We ran PBEsol calculations in the unnamed code for 12 crystals of space group I-4m2. The table shows the resulting elastic constant C13 and effective electron mass.

```
crystal,C13 (GPa),electron mass (mₑ)
ZnCd4Te4Se,38.35,0.056
Cd5TeSe2S2,46.68,0.060
Cd5Se2S3,51.20,0.082
Zn3Te2Se,43.50,0.084
AlGa2N3,150.98,0.209
Si4PbC5,124.57,0.318
Li2LuInO4,73.30,0.368
LaTaGe2O8,122.96,0.427
Hf2SiSnO8,143.04,0.535
LaTaSiGeO8,132.96,0.615
LuTaSi2O8,141.92,1.813
YTaSi2O8,137.72,1.867
```

Crystals with a higher elastic constant C13 tend to have a larger effective electron mass as well. Compare AlGa2N3 (elastic constant C13 150.98 GPa, effective electron mass 0.209 mₑ) with LaTaSiGeO8 (elastic constant C13 132.96 GPa, effective electron mass 0.615 mₑ). AlGa2N3 has the higher elastic constant C13, yet the smaller effective electron mass. Similar elastic constant C13 does not mean similar effective electron mass. Hf2SiSnO8 has 143.04 GPa and LuTaSi2O8 has 141.92 GPa. But the effective electron mass is 0.535 mₑ for Hf2SiSnO8 and 1.813 mₑ for LuTaSi2O8. Whether all of these crystals can be made is not clear from these calculations. Some of them exist only on paper.